Below are the minimum direct gaps of 9 crystals of space group Pm. They come from LDA calculations in SIESTA. Unlike the other columns, the mean atomic mass needs no calculation. The formula gives it.

```
crystal      minimum direct gap (eV)  mean atomic mass (u)
In4Te2SeS                       0.22                103.19
Ga2Sb2As3P                      0.83                 79.84
Si5GeN8                         4.15                 23.22
Sn2Pb2Se3S                      0.69                115.10
Al8Te3Se3S2                     0.78                 56.23
Mo4TeSe6S                       1.01                 84.77
HfTiAs2Br2                      0.94                 89.33
Mo4Te2Se3S3                     1.05                 81.01
HfSi2N4                         2.53                 41.53
```

A trend links the two properties. When the mean atomic mass is higher, the minimum direct gap is usually smaller. Compare Mo4TeSe6S with Al8Te3Se3S2. The mean atomic mass of Mo4TeSe6S is higher, at 84.77 u against 56.23 u. But its minimum direct gap is larger, at 1.01 eV against 0.78 eV. The minimum direct gap is largest for Si5GeN8, at 4.15 eV, and smallest for In4Te2SeS, at 0.22 eV. The 5 crystals that contain sulfur have a mean minimum direct gap of 0.75 eV. The others have a mean of 2.11 eV.